**Minimum direct gap, surface energy, mean nearest-neighbour distance and electron affinity of films with (0001) faces**

The values below are calculated, not measured. They give the minimum direct gap, surface energy, mean nearest-neighbour distance and electron affinity of 10 films with (0001) faces, from PBE runs in VASP 6.6.1.

```
crystal        crystal structure    film  minimum direct gap (eV)  surface energy (J/m²)  mean nearest-neighbour distance (Å)  electron affinity (eV)
Tl6TeO6(0001)                R-3   3.7 Å                      3.3                   0.04                                2.209                   1.966
Te(0001)                  P3_221   6.0 Å                      0.9                   0.19                                3.097                   5.206
LiTaO3(0001)                 R-3  19.3 Å                      4.4                   0.20                                1.964                   2.308
K3P(0001)               P6_3/mmc   5.1 Å                      0.4                   0.21                                3.424                   1.832
Li3Sb(0001)             P6_3/mmc   8.3 Å                      1.5                   0.35                                2.662                   2.030
TiZnO3(0001)                 R-3   4.7 Å                      3.1                   0.53                                1.900                   3.171
MgO(0001)               P6_3/mmc  10.6 Å                      3.4                   0.79                                2.031                   2.214
Y2O3(0001)                  R-3c  10.1 Å                      2.4                   1.37                                2.174                   1.227
Al2O3(0001)                 R-3c  10.9 Å                      4.7                   1.55                                1.819                   1.782
SiO2(0001)                P3_121   9.2 Å                      3.6                   2.22                                1.599                   4.768
```

Of all crystals here, SiO2(0001) has the highest surface energy. Its value is 2.22 J/m². The lowest surface energy belongs to Tl6TeO6(0001), with 0.04 J/m². In most cases, a crystal with a larger mean nearest-neighbour distance has a lower surface energy. This is a tendency, not a law.

Tl6TeO6(0001) and K3P(0001) are a counterexample. With 3.424 Å against 2.209 Å, K3P(0001) has the larger mean nearest-neighbour distance. But its surface energy is higher: 0.21 J/m², against 0.04 J/m² for Tl6TeO6(0001). Group the crystals that contain oxygen. There are 7 of them, with a mean surface energy of 0.96 J/m². The others average 0.25 J/m².